### Results for crystals of four elements: density and degree of spin polarisation near the Fermi level

The table below covers 11 crystals of four elements. Its columns give the density and degree of spin polarisation near the Fermi level. None of these values was measured. They come from LAK calculations in VASP 6.6.1.

| crystal | density (g/cm³) | degree of spin polarisation (%) |
|---|---|---|
| NdAuIrSi3 (P-6m2) | 9.643 | 63.25 |
| Ba2CoMoO6 (Fm-3m) | 6.454 | 100.00 |
| Ba2RuSnO6 (P4/mmm) | 7.001 | 80.77 |
| La2AlRuO6 (Fm-3m) | 6.961 | 99.82 |
| Ba2TaFeO6 (P4/mmm) | 7.286 | 45.77 |
| Ba2TaRuO6 (P4/mmm) | 7.786 | 86.06 |
| CaY2CrO6 (R-3) | 4.679 | 100.00 |
| BaSrRu2O6 (P4/mmm) | 6.657 | 66.08 |
| Sr2FeSnO6 (Fm-3m) | 5.852 | 99.35 |
| Ni2Ru2SiGe (P4mm) | 8.774 | 53.69 |
| NaNdZr2O6 (Fm-3m) | 5.188 | 93.67 |

- A similar degree of spin polarisation near the Fermi level does not mean a similar density. La2AlRuO6 and CaY2CrO6 show this: 99.82 % and 100.00 % for the degree of spin polarisation near the Fermi level, but 6.961 g/cm³ and 4.679 g/cm³ for the density.
- Crystals with a higher degree of spin polarisation near the Fermi level tend to have a lower density.
- The tendency does not always hold. For NdAuIrSi3 the degree of spin polarisation near the Fermi level is 63.25 %, for Ba2TaFeO6 it is 45.77 %. The density of NdAuIrSi3 is 9.643 g/cm³, which is higher than the 7.286 g/cm³ of Ba2TaFeO6.